Calculated here with WC in SIESTA 5.4.2: density, formation energy and volume per atom of 9 crystals of space group Fmmm, one row per crystal. Unlike the other columns, the mean atomic mass was not obtained from the calculations. It follows from the formula.

```
crystal     density (g/cm³)  mean atomic mass (u)  formation energy (eV/atom)  volume per atom (Å³)
W3Mo2Si10              8.42                 68.28                     −0.4726                13.466
TaMo4                 11.81                112.95                     −0.0608                15.883
YIn3As2Br6             4.87                 88.55                     −0.7608                30.177
Y3InAs2Br6             4.64                 84.23                     −1.3349                30.142
TiReB                 11.69                 81.63                     −0.6741                11.593
Rb2Pt3S4               6.62                 98.27                     −0.8026                24.659
Rb2Ni3S4               4.07                 52.81                     −0.8163                21.522
NbReB                 12.98                 96.64                     −0.4416                12.367
TiMo4                  9.23                 86.33                     −0.0624                15.531
```

On the whole, formation energy and density rise together. Where the formation energy is higher, the density is mostly higher too. Not every pair follows the tendency. The formation energy of W3Mo2Si10 is higher than that of TiReB (−0.4726 eV/atom versus −0.6741 eV/atom), while its density of 8.42 g/cm³ is lower than the 11.69 g/cm³ of TiReB. Averaged over the 3 crystals that contain molybdenum, the formation energy is −0.1986 eV/atom. The remaining crystals average −0.8051 eV/atom. Of all entries, TaMo4 comes out with the highest formation energy (−0.0608 eV/atom) and Y3InAs2Br6 with the lowest formation energy (−1.3349 eV/atom).